**Computed surface energy and mean nearest-neighbour distance of selected films with (110) faces**

The surface energy and mean nearest-neighbour distance of 14 films with (110) faces are given in the table below. None of these values is measured: each was calculated with MACE-MPA-0 in MACE.

| crystal | crystal structure | film | surface energy (J/m²) | mean nearest-neighbour distance (Å) |
|---|---|---|---|---|
| MgO(110) | zinc blende | 16.3 Å | 1.372 | 1.9640 |
| MgSiP2(110) | I-42d | 8.1 Å | 0.854 | 2.2876 |
| CoRuSi4(110) | C2/m | 3.6 Å | 1.673 | 2.3105 |
| GaP(110) | zinc blende | 7.8 Å | 0.724 | 2.3488 |
| Fe2NiPt(110) | Pmmm | 4.2 Å | 1.726 | 2.4730 |
| MnFeCoPt(110) | P4mm | 8.2 Å | 1.958 | 2.4969 |
| Al2CoRu(110) | Heusler | 4.1 Å | 2.158 | 2.5300 |
| Nb2CrFe(110) | P4/mmm | 8.6 Å | 2.104 | 2.5961 |
| FeRh(110) | CsCl type | 17.0 Å | 1.890 | 2.5979 |
| ScVGe4(110) | F222 | 8.8 Å | 1.137 | 2.6055 |
| ZnPt(110) | P4/mmm | 10.2 Å | 1.462 | 2.6607 |
| Mo(110) | bcc | 15.4 Å | 2.756 | 2.6995 |
| Hf2CuPt(110) | P4/mmm | 9.4 Å | 1.407 | 2.7308 |
| CsRbSnBr6(110) | F-43m | 7.9 Å | 0.062 | 2.8815 |

For these crystals, the surface energy and the mean nearest-neighbour distance seem to vary independently of each other. Mo(110) comes out with the highest surface energy in the table, 2.756 J/m², whilst CsRbSnBr6(110) has the lowest surface energy, 0.062 J/m².